# Calculated maximum atomic spin moments of crystals of two elements

The table below lists the maximum atomic spin moments of 11 crystals of two elements, which I calculated with PBE in CP2K 2026.2. Before these calculations, the structures had been relaxed with another method, namely PBEsol. The mean atomic mass in the table is not a result of the calculations. It follows directly from the formula.

| crystal | max. spin moment of an atom (μB) | mean atomic mass (u) |
|---|---|---|
| NiF2 (rutile) | 1.677 | 32.2 |
| Fe3O4 (I4_1md) | 3.866 | 33.1 |
| AlFe (CsCl type) | 0.794 | 41.4 |
| VGe3 (Pm-3n) | 1.987 | 67.2 |
| Ni3Pd (C2/m) | 0.741 | 70.6 |
| CoRu3 (P-6m2) | 1.316 | 90.5 |
| Co3Ir (Cu3Au type) | 1.460 | 92.3 |
| CrSb2 (Pnn2) | 3.120 | 98.5 |
| Co2Ir (CdI2 type) | 0.000 | 103.4 |
| TiAu (Pmma) | 0.842 | 122.4 |
| CoOs (P-6m2) | 1.723 | 124.6 |

I find the largest maximum atomic spin moment for Fe3O4, at 3.866 μB, and the smallest for Co2Ir, at 0.000 μB. In this set, the mean atomic mass and the maximum atomic spin moment appear to vary independently of each other.